In this exercise we examine 7 crystals of space group R-3 that contain oxygen. The table reports their band gap and lattice parameter c, each calculated with revPBE as implemented in SIESTA 5.4.2.

```json
[
  {"crystal": "LiNbO3", "band gap (eV)": 3.87, "c (Å)": 14.6986},
  {"crystal": "CaLa2SnO6", "band gap (eV)": 3.57, "c (Å)": 14.5761},
  {"crystal": "MgTiO3", "band gap (eV)": 3.56, "c (Å)": 14.1802},
  {"crystal": "MgTiAl2O6", "band gap (eV)": 3.10, "c (Å)": 14.1261},
  {"crystal": "La2HgSnO6", "band gap (eV)": 1.56, "c (Å)": 14.6568},
  {"crystal": "CaLa2CrO6", "band gap (eV)": 0.00, "c (Å)": 13.7283},
  {"crystal": "CaLu2CrO6", "band gap (eV)": 0.00, "c (Å)": 13.8247}
]
```

If we separate the 3 crystals that contain calcium from the rest, we find a mean band gap of 1.19 eV for them and of 3.02 eV for the others. On the whole, crystals with a larger band gap also have a larger lattice parameter c. The tendency does not hold in every case. Compare MgTiO3 and La2HgSnO6: the former has the larger band gap (3.56 eV against 1.56 eV), but its lattice parameter c is smaller (14.1802 Å against 14.6568 Å).